The table below lists the elastic constant C33, transverse speed of sound, shear modulus and effective hole mass of 13 crystals of three elements, as calculated with LDA in GPAW 26.7.0.

| crystal | structure | C33 (GPa) | transverse speed of sound (km/s) | shear modulus (GPa) | hole mass (mₑ) |
|---|---|---|---|---|---|
| InAlSb2 | P-4m2 | 74.3 | 2.2 | 26 | 0.09 |
| MgHgS2 | P3m1 | 94.7 | 1.8 | 16 | 0.30 |
| LiYS2 | R-3m | 84.0 | 3.2 | 35 | 0.83 |
| AlGaS3 | R3c | 180.2 | 3.6 | 48 | 0.59 |
| CuBTe2 | I-42d | 126.1 | 2.7 | 49 | 0.21 |
| MgHgS2 | P-4m2 | 69.5 | 1.8 | 17 | 0.34 |
| MgZnSe2 | P3m1 | 105.4 | 2.2 | 20 | 0.33 |
| ZnHgS2 | P3m1 | 142.1 | 1.9 | 24 | 0.17 |
| CdZnS2 | P-4m2 | 101.9 | 2.3 | 26 | 0.30 |
| GaAlAs2 | P-4m2 | 114.5 | 3.1 | 43 | 0.15 |
| SnSiO4 | I4_1md | 598.1 | 4.2 | 108 | 1.33 |
| LuBSe3 | R-3c | 67.3 | 2.0 | 26 | 0.43 |
| ScInN2 | R-3m | 378.5 | 4.2 | 117 | 0.40 |

- Across the table, crystals with a higher shear modulus mostly have a higher transverse speed of sound as well, although the link is not strict.
- One exception is CuBTe2 compared with LiYS2. Although the shear modulus of CuBTe2 is higher, at 49 GPa against 35 GPa, its transverse speed of sound of 2.7 km/s is lower than the 3.2 km/s of LiYS2.
- If the crystals that contain magnesium are taken separately, their 3 values of shear modulus average 18 GPa, whereas the others average 50 GPa.
- Looking at the shear modulus column, ScInN2 stands at the top with 117 GPa, whereas MgHgS2 (P3m1), at 16 GPa, has the lowest shear modulus of the table.